The minimum direct gap, ionisation energy and electron affinity of films with (11-20) faces from calculation

For each of 12 films with (11-20) faces, we calculated the minimum direct gap, ionisation energy and electron affinity with LDA, using Quantum ESPRESSO 7.5, and the results are collected in the table below.

| crystal | crystal structure | film | minimum direct gap (eV) | ionisation energy (eV) | electron affinity (eV) |
|---|---|---|---|---|---|
| NaYF4(11-20) | – | 8 Å, Y at the surface | 6.112 | 7.7 | 1.6 |
| ZnS(11-20) | R3m | 7.5 Å | 2.613 | 6.3 | 3.7 |
| CsICl2(11-20) | R-3m | 6.0 Å | 2.462 | 6.2 | 4.0 |
| MgHgSe2(11-20) | P3m1 | 8.5 Å | 1.391 | 6.0 | 4.6 |
| MgCdTe2(11-20) | P3m1 | 6.8 Å | 2.116 | 5.8 | 3.7 |
| GaAlN2(11-20) | P3m1 | 4.7 Å | 1.621 | 5.7 | 4.1 |
| Zr2HfS6(11-20) | P-3m1 | 7.0 Å | 0.828 | 5.7 | 5.0 |
| ZnHgTeSe(11-20) | R3m | 4.2 Å | 1.719 | 5.6 | 3.8 |
| K2ICl(11-20) | R-3m | 9.1 Å | 3.635 | 5.5 | 1.9 |
| AlGaPN(11-20) | P3m1 | 6.9 Å | 1.548 | 5.4 | 3.8 |
| InSb(11-20) | wurtzite | 6.8 Å | 0.989 | 5.1 | 4.5 |
| SnC(11-20) | wurtzite | 7.1 Å, H-capped | 2.727 | 4.9 | 2.3 |

Of all the crystals in the table, NaYF4(11-20) has the largest minimum direct gap, at 6.112 eV, and Zr2HfS6(11-20) the smallest minimum direct gap, at 0.828 eV. A larger electron affinity and a smaller minimum direct gap tend to go together in these crystals, even if not every crystal fits the pattern. CsICl2(11-20) and ZnHgTeSe(11-20) are an example that does not fit. Although the electron affinity of CsICl2(11-20) is larger (4.0 eV, versus 3.8 eV for ZnHgTeSe(11-20)), its minimum direct gap is larger (2.462 eV, versus 1.719 eV).